**Results on mean nearest-neighbour distance and density for crystals of three elements**

Calculations with SevenNet 0.13.0 at the SevenNet-0 level have now been completed for 19 crystals of three elements, and the table gives their mean nearest-neighbour distance and density. Unlike the other columns, the mean atomic mass comes from the formula and not from the calculations.

```
crystal      structure  mean nearest-neighbour distance (Å)  mean atomic mass (u)  density (g/cm³)
TiAu4Pt4            Cm                                 2.77                   180           18.044
Hf5C5O2           C2/m                                 1.92                    82           11.244
In2Pd3Ge          R-3m                                 2.65                   104            9.677
Al2CuPt             Cm                                 2.54                    78            9.061
PtRhO4            Cmmm                                 1.99                    60            9.004
Sn2PbC3           P3m1                                 2.22                    80            7.791
LuYO3             P3m1                                 2.25                    62            7.777
Nb4CN3           P-3m1                                 2.20                    53            7.772
Zr2TiAl           R-3m                                 2.97                    64            5.322
TiNi2O4         spinel                                 1.92                    33            5.105
CoNi3Si8          Cmmm                                 2.33                    38            4.805
YClO            P4/nmm                                 2.54                    47            4.473
FeAsO3             R3m                                 1.87                    36            4.271
MoSnS4            Imma                                 2.47                    57            4.191
MgZnO2             R3m                                 2.00                    30            4.093
Mg3GaN           Pm-3m                                 2.35                    31            3.170
MgSiO3            Ibam                                 1.70                    20            2.317
Ca2LiAl3          C2/m                                 2.99                    28            2.111
NaLiS     half-Heusler                                 2.70                    21            1.700
```

Ranked by mean nearest-neighbour distance, Ca2LiAl3 stands at the top with 2.99 Å and MgSiO3 at the bottom with 1.70 Å. No clear connection between mean nearest-neighbour distance and mean atomic mass appears in these results. Although In2Pd3Ge and NaLiS have nearly the same mean nearest-neighbour distance (2.65 Å and 2.70 Å), their mean atomic masses differ clearly, at 104 u and 21 u.